## Computed entropy at 298 K and elastic constant C11 for crystals of space group F-43m

I computed the entropy at 298 K and elastic constant C11 for 15 crystals of space group F-43m with PET-OMAD-S, using UPET, and collect the results in the following table.

| crystal | entropy at 298 K (J/(K·mol of atoms)) | C11 (GPa) |
|---|---|---|
| Li2AlRh | 23.0 | 112.76 |
| Li2AlPt | 25.0 | 111.93 |
| TiAlIrRu | 25.8 | 387.84 |
| Li2AlAg | 27.2 | 67.36 |
| Li2GaPd | 28.2 | 87.63 |
| Li2GaPt | 28.6 | 104.24 |
| ReTeS | 30.8 | 126.14 |
| Li2GaAu | 30.8 | 81.38 |
| TiTaRuW | 31.9 | 348.87 |
| Li2InPt | 32.1 | 87.09 |
| TaW2Mo | 32.6 | 404.97 |
| Li2InAu | 34.2 | 69.49 |
| LiZnPtSn | 36.5 | 112.04 |
| HfTeS | 38.5 | 52.98 |
| MgAgPdSn | 42.0 | 107.55 |

I looked for a connection between the entropy at 298 K and the elastic constant C11 but see none that is clear.